### Table of net spin moment per atom and density of states near the Fermi level for crystals of three elements

For 12 crystals of three elements, I calculated the net spin moment per atom and density of states near the Fermi level with RPBE in GPAW 26.7.0, and the results are in the table below. These calculations start from structures that had already been relaxed with PBEsol.

```
crystal   structure  net moment per atom (μB)  DOS within 0.2 eV of the Fermi level (states/eV per atom)
CoNiCu2        P4mm                     0.516                                                      0.699
CoNi2Pd3       Amm2                     0.741                                                      1.428
LaCo2P2      I4/mmm                     0.168                                                      0.708
MnCoB2       Pmn2_1                     0.469                                                      0.496
CoPd3Ge2       Amm2                     0.268                                                      0.886
Mn2Co3Pd       P3m1                     0.915                                                      1.199
MnCoO3          R-3                     1.167                                                      0.618
CrFeTe2       P-3m1                     1.010                                                      0.447
MnReS4         P2/m                     0.139                                                      0.345
MnRu2Si     Heusler                     0.753                                                      0.575
Fe5Co4Pd       P4/m                     2.091                                                      0.901
FeBiSe3         R3m                     0.582                                                      0.685
```

Looking at density of states near the Fermi level, CoNi2Pd3 comes out highest at 1.428 states/eV per atom and MnReS4 lowest at 0.345 states/eV per atom. For these crystals, the density of states near the Fermi level does not follow the net spin moment per atom in any obvious way.